Calculated longitudinal speed of sound and lattice parameter a for crystals of space group I4/mmm that contain arsenic

The table below gives the longitudinal speed of sound and lattice parameter a of 13 crystals of space group I4/mmm that contain arsenic, as calculated with PBEsol in VASP.

| crystal | longitudinal speed of sound (km/s) | a (Å) |
|---|---|---|
| SrRu2As2 | 4.35 | 4.169 |
| CaNi2As2 | 4.99 | 4.036 |
| Ca4As2O | 5.87 | 4.508 |
| SrPd2As2 | 4.30 | 4.360 |
| CaPd2As2 | 4.43 | 4.281 |
| BaFe2As2 | 4.60 | 3.917 |
| LaRu2As2 | 4.73 | 4.175 |
| BaBe2As2 | 4.75 | 3.836 |
| SrFe2As2 | 4.74 | 3.930 |
| NbAs2 | 5.90 | 3.400 |
| CaRu2As2 | 5.19 | 4.165 |
| CaFe2As2 | 5.52 | 3.936 |
| Ca2As | 5.09 | 4.488 |

In this table, the lattice parameter a does not follow the longitudinal speed of sound in any clear way.